### Crystals that contain zirconium compared by density and volume per atom

None of the values in this table are measured. The density and volume per atom of these 11 crystals that contain zirconium come from rigid-ion Morse calculations carried out in LAMMPS. The mean atomic mass in the table is not a calculated result. It follows directly from the chemical formula.

```
crystal      structure  density (g/cm³)  volume per atom (Å³)  mean atomic mass (u)
BaSr3Zr4O12      Im-3m              5.5                  14.5                    48
BaSrZrSnO6        Pmm2              6.2                  14.2                    53
Sr3Zr2TiO9        Cmmm              5.2                  13.6                    42
Zr3TiO8           C222              4.6                  13.6                    37
SrCaZrTiO6       F-43m              4.7                  12.9                    36
ZrSnO4            Pmmm              6.1                  12.4                    46
ZrGeSn2O8          I-4              6.7                  11.0                    44
ZrSiO4            Pmmm              4.7                  10.8                    31
ZrGe2O6          P-31m              5.9                  10.4                    37
SrZrAl2O6          R32              5.3                  10.4                    33
ZrSi3O8           C2/m              4.5                   9.4                    25
```

Of all the crystals listed, BaSr3Zr4O12 has the largest volume per atom (14.5 Å³) and ZrSi3O8 the smallest (9.4 Å³). As a rule, the crystals with a larger volume per atom also have a higher mean atomic mass, though the rule is not strict. Zr3TiO8 and ZrSnO4 run against this: Zr3TiO8 has the larger volume per atom (13.6 Å³ against 12.4 Å³), yet its mean atomic mass is lower (37 u against 46 u). SrCaZrTiO6 and ZrGeSn2O8 form another exception. SrCaZrTiO6 has the larger volume per atom (12.9 Å³ against 11.0 Å³), yet its mean atomic mass is lower, with 36 u compared with 44 u for ZrGeSn2O8.